## Table of effective electron mass and band gap for crystals that contain yttrium

We computed the effective electron mass and band gap of 12 crystals that contain yttrium with PBE in GPAW. The values are listed below. Before these calculations, the structures were relaxed with a different method, PBEsol.

| crystal | structure | electron mass (mₑ) | band gap (eV) |
|---|---|---|---|
| YGa2InO6 | R3 | 0.27 | 2.6 |
| YScH6O6 | P-6 | 0.61 | 4.3 |
| LaYAl2O6 | P4/mmm | 0.51 | 3.2 |
| LaYH6O6 | P-6 | 0.57 | 3.9 |
| YNbO4 | P2_1 | 1.50 | 2.6 |
| LuYSc2O6 | P4/mmm | 0.54 | 2.5 |
| YScAl2N4 | Pmm2 | 0.35 | 0.8 |
| CaY2Se4 | spinel | 0.48 | 2.1 |
| YSc2Al3N6 | C2/m | 0.25 | 0.7 |
| LuYAl2O6 | R32 | 1.47 | 5.4 |
| LaYBr6 | P-6 | 1.91 | 3.2 |
| YScAlInN4 | Pmm2 | 0.47 | 1.3 |

Looking down the table, one sees that the band gap mostly follows the effective electron mass: crystals with a larger effective electron mass usually have a larger band gap. A comparison of YNbO4 with LaYH6O6 runs against this tendency: YNbO4 has a larger effective electron mass (1.50 mₑ against 0.57 mₑ), and yet its band gap, 2.6 eV, is smaller than the 3.9 eV of LaYH6O6. For the 3 crystals that contain nitrogen, the mean effective electron mass comes to 0.36 mₑ. The other crystals give a mean of 0.87 mₑ.